I run PBE+U calculations in VASP 6.6.1 for 7 crystals that contain niobium, and the table shows the resulting formation energy and band gap on the k-point mesh. A gap below 0.1 eV counts as zero.

| crystal | structure | formation energy (eV/atom) | gap on the k-point mesh (eV) |
|---|---|---|---|
| NaNbFeO4 | P4_322 | -2.420 | 2.50 |
| Rb2Nb4Ni2O13 | C2/m | -2.615 | 2.15 |
| TaNb3V4O20 | Pm | -2.764 | 1.98 |
| Sr3Nb2CoO9 | C2 | -3.035 | 1.84 |
| NbCoAgO4 | P4_322 | -1.897 | 1.82 |
| NbFe3Co2O8 | C2 | -1.868 | 1.40 |
| Sr3Nb2FeO9 | P-3m1 | -3.023 | 0.00 |

Sr3Nb2CoO9 has the lowest formation energy, -3.035 eV/atom, and NbFe3Co2O8 the highest, -1.868 eV/atom. Sorting by formation energy does not bring the band gap on the k-point mesh into any clear order in this set.

This kind of calculation leaves open whether each of these crystals can be made, and a few of them exist only on paper.